**Calculated elastic constant C11, density and elastic constant C12 for a set of crystals that contain iodine**

For 8 crystals that contain iodine, the elastic constant C11, density and elastic constant C12 were computed with WC in SIESTA 5.4.2. The table shows them.

| crystal | structure | C11 (GPa) | density (g/cm³) | C12 (GPa) |
|---|---|---|---|---|
| KNaHI | P4mm | 27.54 | 2.51 | 6 |
| Na3SI | Pm-3m | 47.94 | 2.57 | 7 |
| Cs2IBr | Heusler | 29.29 | 4.70 | 8 |
| CuAuI2 | P3m1 | 48.61 | 7.01 | 33 |
| SrCaPI | P4/mmm | 63.27 | 3.93 | 35 |
| Zn2AsI | R3m | 82.65 | 5.12 | 36 |
| AgI | zinc blende | 40.08 | 5.80 | 36 |
| CuI | zinc blende | 62.94 | 6.01 | 48 |

On the whole, the density is higher where the elastic constant C12 is higher. Not every pair follows the tendency. Zn2AsI has a higher elastic constant C12 than CuAuI2 (36 GPa against 33 GPa), yet its density of 5.12 g/cm³ is lower than the 7.01 g/cm³ of CuAuI2. The density ranges from 2.51 g/cm³ for KNaHI to 7.01 g/cm³ for CuAuI2.